Listed below are 10 point defects in crystals that contain zinc together with their change in volume per atom and distance to the site's neighbours. These values were obtained from calculations with PBEsol performed in GPAW.

| crystal | crystal structure | defect | change in volume (%) | mean distance to neighbours (Å) |
|---|---|---|---|---|
| ZnSe2 | Pa-3 | I-doped, cell of 24 atoms | 2.57 | 2.79 |
| Zn2CdTeS2 | P3m1 | Cl-doped, cell of 36 atoms | 2.26 | 2.72 |
| ZnAl | WC type | Sn-doped, cell of 36 atoms | 2.05 | 2.90 |
| MgZnCd2Te4 | I-4 | 25% Bi | 1.36 | 2.80 |
| CdZnS2 | P3m1 | 5.56% As | 0.81 | 2.42 |
| Zn2PBr | P3m1 | As-doped, cell of 36 atoms | 0.76 | 2.37 |
| MgZn7O8 | P3m1 | 12.5% N | 0.06 | 1.99 |
| ZnO | I4/mmm | N-doped, −0.8% biaxial strain in the (001) plane, cell of 32 atoms | 0.06 | 2.09 |
| Cu2ZnSnSe4 | I-42m | Ni-doped, cell of 32 atoms | −0.48 | 2.31 |
| Zn7HgTe8 | Pm | 14.3% B | −3.87 | 2.39 |

A tendency was apparent for the change in volume per atom to be larger in crystals whose distance to the site's neighbours was larger. This did not hold for Zn7HgTe8 with 14.3% B and MgZn7O8 with 12.5% N. The distance to the site's neighbours of Zn7HgTe8 with 14.3% B, 2.39 Å, exceeded that of MgZn7O8 with 12.5% N, 1.99 Å, but the change in volume per atom of Zn7HgTe8 with 14.3% B was smaller, at −3.87 % against 0.06 %. Sn-doped ZnAl and I-doped ZnSe2 also departed from the tendency: the distance to the site's neighbours of Sn-doped ZnAl was larger (2.90 Å compared with 2.79 Å), but its change in volume per atom (2.05 %) was smaller than the change in volume per atom of I-doped ZnSe2 (2.57 %). The crystals As-doped Zn2PBr and Zn7HgTe8 with 14.3% B had nearly the same distance to the site's neighbours (2.37 Å and 2.39 Å) but clearly different values of change in volume per atom (0.76 % and −3.87 %). The largest change in volume per atom in the table was found for I-doped ZnSe2 (2.57 %), the smallest for Zn7HgTe8 with 14.3% B (−3.87 %).